## Summary of defect formation energy, gap between filled and empty levels and maximum shift of a host atom for point defects in crystals that contain magnesium

Below are 9 point defects in crystals that contain magnesium. Their defect formation energy, gap between filled and empty levels and maximum shift of a host atom were calculated using r2SCAN as implemented in the unnamed code.

| crystal | crystal structure | defect | defect formation energy (eV) | gap between filled and empty levels (eV) | max. shift of a host atom (Å) |
|---|---|---|---|---|---|
| MgZn6Te2Se5 | R3m | Se vacancy (site 3 of 5), cell of 41 atoms | 4.07 | 0.87 | 0.7 |
| MgZnCd2S2O2 | Amm2 | Zn interstitial, cell of 33 atoms | 2.25 | 0.24 | 1.6 |
| Mg2Zn3O5 | R3m | Mg interstitial, cell of 31 atoms | 0.83 | 0.89 | 0.8 |
| MgZnCdTe3 | P3m1 | Zn-on-Mg antisite (site 2 of 2), cell of 48 atoms | 1.06 | 1.51 | 0.1 |
| MgZn5Te3S3 | Pm | Zn-on-Te antisite (site 1 of 3), cell of 24 atoms | 3.44 | 0.00 | 0.5 |
| MgZn3Se2S2 | P3m1 | Zn-on-Mg antisite, cell of 32 atoms | 1.36 | 2.07 | 0.1 |
| MgS | rock salt | S vacancy, cell of 53 atoms | 1.45 | 1.72 | 0.1 |
| KMgScN2 | P-4m2 | Mg vacancy, cell of 39 atoms | 4.75 | 0.00 | 0.3 |
| MgAl2O4 | spinel | Al vacancy, cell of 27 atoms | 12.79 | 0.00 | 0.2 |

The defect formation energy ranges from 0.83 eV for the Mg interstitial in Mg2Zn3O5 to 12.79 eV for the Al vacancy in MgAl2O4. In most cases a crystal with a higher defect formation energy has a smaller gap between filled and empty levels. Compare the Zn-on-Mg antisite in MgZn3Se2S2 and the Mg interstitial in Mg2Zn3O5: 1.36 eV against 0.83 eV for the defect formation energy, but 2.07 eV against 0.89 eV for the gap between filled and empty levels, so the gap between filled and empty levels of the Zn-on-Mg antisite in MgZn3Se2S2 is larger despite its higher defect formation energy. Splitting the table, the 6 crystals that contain zinc give a mean defect formation energy of 2.17 eV, the remainder 6.33 eV.